A table of crystals of space group R3 with densities of states near the Fermi level

Here are 16 crystals of space group R3. We calculated their densities of states near the Fermi level with r2SCAN, using VASP 6.6.1. We didn't relax the structures in this step. They'd been relaxed with PBEsol before. The mean atomic mass isn't a calculated result. It follows straight from the formula.

| crystal | DOS within 0.2 eV of the Fermi level (states/eV per atom) | mean atomic mass (u) |
|---|---|---|
| TaWMoN3 | 0.468 | 83.8 |
| Co3NiSi4 | 0.376 | 43.5 |
| Ni3PtSi4 | 0.351 | 60.4 |
| Hf3Nb3SnSb | 1.139 | 131.8 |
| TiAlBi2O6 | 0.310 | 58.9 |
| FeRuBi2O6 | 0.596 | 67.1 |
| Co3RuSi4 | 0.379 | 48.8 |
| GaHgSn2O6 | 0.108 | 60.4 |
| MnFeSb2O6 | 0.296 | 45.0 |
| Ti3Nb3SnSb | 1.274 | 82.8 |
| Zr3GaMo3Sn | 1.033 | 93.7 |
| ScTi2FeO6 | 0.230 | 29.3 |
| TaWMoC3 | 0.423 | 82.8 |
| FeRuSb2O6 | 0.458 | 49.6 |
| Co3PdSi4 | 0.407 | 49.4 |
| LaFe2RuO6 | 0.421 | 44.8 |

For the density of states near the Fermi level, the two ends are Ti3Nb3SnSb at 1.274 states/eV per atom and GaHgSn2O6 at 0.108 states/eV per atom. Put the density of states near the Fermi level next to the mean atomic mass. Mostly, when one goes up, so does the other. The trend isn't perfect. Compare LaFe2RuO6 with GaHgSn2O6. Density of states near the Fermi level: 0.421 states/eV per atom and 0.108 states/eV per atom. Mean atomic mass: 44.8 u and 60.4 u. So LaFe2RuO6 has the higher density of states near the Fermi level, but its mean atomic mass is lower. Split the table. The 4 crystals that contain tin have a mean density of states near the Fermi level of 0.888 states/eV per atom. The others have 0.393 states/eV per atom.